For 8 silver vacancies I computed the maximum shift of a host atom, outward shift of the neighbours and maximum atomic spin moment with PBEsol in the unnamed code, and the results are collected in the table below.

| crystal | crystal structure | defect | max. shift of a host atom (Å) | mean outward shift of neighbours (Å) | max. spin moment of an atom (μB) |
|---|---|---|---|---|---|
| RbKAlAgF6 | F-43m | Ag vacancy, cell of 39 atoms | 0.35 | 0.04 | 0.2 |
| CrAgS2 | R3m | Ag vacancy, −2% biaxial strain in the (0001) plane, cell of 27 atoms | 0.24 | 0.00 | 2.5 |
| AgHgAsS3 | Cc | Ag vacancy, cell of 35 atoms | 0.57 | 0.13 | 0.2 |
| Al2CoAg | P4/mmm | Ag vacancy, cell of 31 atoms | 0.06 | −0.04 | 0.5 |
| Fe3Ag | Cu3Au type | Ag vacancy, cell of 31 atoms | 0.09 | −0.09 | 2.6 |
| TaCr3Ag2S8 | R-3m | Ag vacancy, cell of 27 atoms | 0.32 | −0.12 | 2.7 |
| CeYAg2Se4 | C2/m | Ag vacancy, cell of 31 atoms | 0.74 | 0.03 | 0.8 |
| Co3Ag3Sb2 | P4mm | Ag vacancy (next to 6 Ag, 2 Co and 4 Sb), cell of 31 atoms | 0.16 | −0.06 | 1.7 |

Crystals with a larger maximum atomic spin moment tend to have a smaller outward shift of the neighbours, though the trend is not strict. This does not hold for the Ag vacancy in CrAgS2 and the Ag vacancy in Al2CoAg: the maximum atomic spin moment of the Ag vacancy in CrAgS2 is larger (2.5 μB compared with 0.5 μB), but its outward shift of the neighbours is larger, 0.00 Å against −0.04 Å.